For 10 films that contain tellurium, the band gap, surface energy and ionisation energy were calculated with PBEsol using VASP, and the results are given in the following table.

\begin{tabular}{lrrrrr}
\hline
crystal & crystal structure & film & band gap (eV) & surface energy (J/m²) & ionisation energy (eV) \\
\hline
Mg4TeSe3(010) & Cm & 6.4 Å & 2.449 & 0.48 & 5.8 \\
Pb3TeSeS(100) & I4mm & 4.4 Å & 1.317 & 0.22 & 4.9 \\
ZnNiAs2Te2(100) & Pmn2\_1 & 4.3 Å & 0.585 & 0.37 & 4.9 \\
HgTe(10-10) & wurtzite & 12.0 Å & 0.370 & 0.15 & 4.9 \\
MgZnTe2(11-20) & P3m1 & 8.8 Å & 2.243 & 0.29 & 5.6 \\
Cs2Te(001) & Pnma & 22.8 Å & 1.761 & 0.18 & 3.1 \\
LaAlTe3(100) & I-4m2 & 4.4 Å & 0.479 & 0.36 & 4.6 \\
ZnTe(11-20) & wurtzite & 6.4 Å & 1.922 & 0.31 & 5.5 \\
Pb5TeS4(110) & I4/m & 6.7 Å & 0.793 & 0.37 & 4.2 \\
Cd5Te2SeS2(11-20) & R3m & 4.3 Å & 1.992 & 0.24 & 5.6 \\
\hline
\end{tabular}

A higher ionisation energy was usually found in the crystals whose band gap was larger. Compared with HgTe(10-10), Cs2Te(001) had a larger band gap, 1.761 eV against 0.370 eV, and yet a lower ionisation energy, 3.1 eV against 4.9 eV, contrary to the tendency. For the 3 crystals in the table that contain selenium, the band gap averaged 1.919 eV. The remaining crystals averaged 1.165 eV.